# Oxygen vacancies: calculated outward shift of the neighbours, gap between filled and empty levels, defect formation energy and maximum shift of a host atom

This table collects the calculated outward shift of the neighbours, gap between filled and empty levels, defect formation energy and maximum shift of a host atom of 10 oxygen vacancies. VASP serves for all calculations, which use PBEsol.

```
crystal     crystal structure                                                                            defect  mean outward shift of neighbours (Å)  gap between filled and empty levels (eV)  defect formation energy (eV)  max. shift of a host atom (Å)
BaPbO3                   Imma                                         O vacancy (5-fold site), cell of 29 atoms                                 0.044                                     0.000                         1.766                          0.181
YScSi2O7                   C2                                         O vacancy (site 2 of 4), cell of 32 atoms                                -0.207                                     2.878                         6.080                          0.208
Ta2O5                    Cmmm  O vacancy (site 2 of 3), −1% biaxial strain in the (001) plane, cell of 27 atoms                                -0.044                                     0.676                         1.788                          0.247
MgZnSn2O6                  R3                                         O vacancy (site 1 of 2), cell of 39 atoms                                 0.026                                     1.514                         4.027                          0.260
MgZnO2                     Cm                                         O vacancy (site 1 of 6), cell of 35 atoms                                -0.044                                     1.613                         5.407                          0.289
MgMoH2O5                  P-1                                         O vacancy (site 3 of 5), cell of 35 atoms                                -0.032                                     1.066                         5.341                          0.318
AlGaO3                    R3c                                                       O vacancy, cell of 39 atoms                                -0.066                                     2.936                         5.511                          0.491
Ga4SiSnO10               Amm2                                         O vacancy (site 4 of 6), cell of 47 atoms                                -0.044                                     1.555                         4.674                          0.643
MgScGaO4                 Imma                         O vacancy (next to 2 Ga, 1 Mg and 1 Sc), cell of 27 atoms                                -0.011                                     2.292                         5.540                          0.682
TiSiO4                   C2/m                                        O vacancy (next to 3 Si), cell of 35 atoms                                 0.226                                     0.000                         3.825                          1.124
```

The outward shift of the neighbours and the gap between filled and empty levels run in opposite directions: where the outward shift of the neighbours is larger, the gap between filled and empty levels is usually smaller. The O vacancy in MgScGaO4 and the O vacancy in Ta2O5 illustrate a departure: the outward shift of the neighbours is -0.011 Å for the O vacancy in MgScGaO4 and -0.044 Å for the O vacancy in Ta2O5, but the gap between filled and empty levels of the O vacancy in MgScGaO4 (2.292 eV) is larger than that of the O vacancy in Ta2O5 (0.676 eV). Of all entries, the O vacancy in TiSiO4 shows the largest outward shift of the neighbours, at 0.226 Å, while the O vacancy in YScSi2O7 shows the smallest outward shift of the neighbours, at -0.207 Å. All defects are neutral, and their energies refer to atoms exchanged with the pure elements.